**Calculated maximum gap near the Fermi level and distance to the site's neighbours of point defects in crystals that contain gallium**

Listed here are 13 point defects in crystals that contain gallium with their maximum gap near the Fermi level and distance to the site's neighbours, all calculated at the r2SCAN level using VASP.

```
crystal     crystal structure                      defect  max. gap near the Fermi level (eV)  mean distance to neighbours (Å)
GaIn3Se3S                   –             16.7% Pb, sheet                                 0.8                           2.8282
Al5GaAs6                   Cm                      20% Pb                                 0.3                           2.7553
GaSb              zinc blende  Sn-doped, cell of 32 atoms                                 0.4                           2.6151
GaCuSe2                 I-42d                      25% Mg                                 0.4                           2.5681
Ga3InP4                  Amm2  Cd-doped, cell of 32 atoms                                 1.3                           2.4944
Al2GaSb3                I-4m2  Ge-doped, cell of 30 atoms                                 1.0                           2.4751
Al5GaAs3P3               P3m1                     8.33% S                                 1.2                           2.4432
Ga3InAs4                P-43m                    12.5% Si                                 0.4                           2.4361
GaAs              zinc blende                      25% Si                                 1.0                           2.4016
ScAlGaN3                 P3m1  Hf-doped, cell of 24 atoms                                 1.6                           2.1923
GaAgO2                   R-3m  Au-doped, cell of 28 atoms                                 1.0                           2.0459
AlGa4P5                  Imm2                       20% C                                 1.4                           2.0433
LiGaO2                 Pna2_1  Zn-doped, cell of 32 atoms                                 3.4                           2.0013
```

- In most cases a crystal with a larger distance to the site's neighbours has a smaller maximum gap near the Fermi level.
- Compare Cd-doped Ga3InP4 and Ga3InAs4 with 12.5% Si: 2.4944 Å against 2.4361 Å for the distance to the site's neighbours, but 1.3 eV against 0.4 eV for the maximum gap near the Fermi level, so the maximum gap near the Fermi level of Cd-doped Ga3InP4 is larger despite its larger distance to the site's neighbours.
- GaIn3Se3S with 16.7% Pb and Sn-doped GaSb go against the tendency too. Although the distance to the site's neighbours of GaIn3Se3S with 16.7% Pb (2.8282 Å) is larger than that of Sn-doped GaSb (2.6151 Å), the maximum gap near the Fermi level of GaIn3Se3S with 16.7% Pb (0.8 eV) is larger than that of Sn-doped GaSb (0.4 eV).
- Zn-doped LiGaO2 has the largest maximum gap near the Fermi level in the table (3.4 eV), and Al5GaAs6 with 20% Pb the smallest maximum gap near the Fermi level (0.3 eV).